## A table of gap between filled and empty levels, distance to the site's neighbours, maximum atomic spin moment and change in volume per atom for nitrogen-doped crystals

The following table gives 10 nitrogen-doped crystals together with their gap between filled and empty levels, distance to the site's neighbours, maximum atomic spin moment and change in volume per atom, as obtained from PBEsol calculations run in the unnamed code.

```
crystal,crystal structure,defect,gap between filled and empty levels (eV),mean distance to neighbours (Å),max. spin moment of an atom (μB),change in volume (%)
MgV2O6,Amm2,"N-doped, cell of 36 atoms",0.2,1.6620,0.4,0.1
ZnGa2S4,I-4,"N-doped, cell of 35 atoms",0.2,1.9266,0.5,-1.8
Sr2TaGaO6,I4/m,"N-doped, cell of 30 atoms",0.0,1.9838,0.5,0.7
BaTiO3,R3m,"N-doped, cell of 35 atoms",0.4,1.9985,0.5,0.7
ZrHfGe2O8,I-4,"N-doped, cell of 24 atoms",0.8,1.8232,0.5,0.8
AlInO3,R32,"N-doped, cell of 40 atoms",0.5,2.0499,0.5,0.5
Ga2O3,C2/m,"N-doped, cell of 30 atoms",1.1,1.9336,0.6,0.8
BaZrO3,P6_3/mmc,"N-doped, cell of 30 atoms",0.0,2.2185,0.6,-0.1
SrS,rock salt,"N-doped, cell of 54 atoms",0.0,2.8393,0.8,-1.1
V2Mn2O7,C2/m,"N-doped, cell of 33 atoms",0.0,1.8175,3.6,-1.3
```

If you sort the table by change in volume per atom, you will find that a larger change in volume per atom generally means a larger gap between filled and empty levels. N-doped Sr2TaGaO6 and N-doped ZnGa2S4 are an example that does not fit. Although the change in volume per atom of N-doped Sr2TaGaO6 is larger (0.7 %, versus -1.8 % for N-doped ZnGa2S4), its gap between filled and empty levels is smaller (0.0 eV, versus 0.2 eV).